Results for point defects in crystals that contain aluminium: gap between filled and empty levels and maximum atomic spin moment

The table lists 8 point defects in crystals that contain aluminium with their gap between filled and empty levels and maximum atomic spin moment. All values were calculated with MS2 in GPAW. Before these calculations, the structures had been relaxed with PBEsol.

```
crystal    crystal structure                                                                     defect  gap between filled and empty levels (eV)  max. spin moment of an atom (μB)
YAlN2                   P3m1                                                                    16.7% C                                      0.00                              0.20
KAlGeO4                 P31c                                                                     25% Si                                      0.31                              0.18
Al2GaInN4                 Pm                                  N vacancy (site 3 of 4), cell of 31 atoms                                      0.00                              0.14
AlGa2P3                 P3m1                                 Al vacancy (site 2 of 2), cell of 47 atoms                                      0.00                              0.22
YAl2GaN4               P-42m                                                Y vacancy, cell of 31 atoms                                      0.90                              0.25
GaAlN2                  C222  N interstitial, −1.5% biaxial strain in the (110) plane, cell of 33 atoms                                      0.87                              0.17
GaAlP2                   R3m                        P vacancy (next to 3 Al and 1 Ga), cell of 27 atoms                                      0.32                              0.17
AlGa2N3                   Cm                                 Ga vacancy (site 4 of 4), cell of 23 atoms                                      0.11                              0.26
```

Across these crystals, the maximum atomic spin moment says little about the gap between filled and empty levels.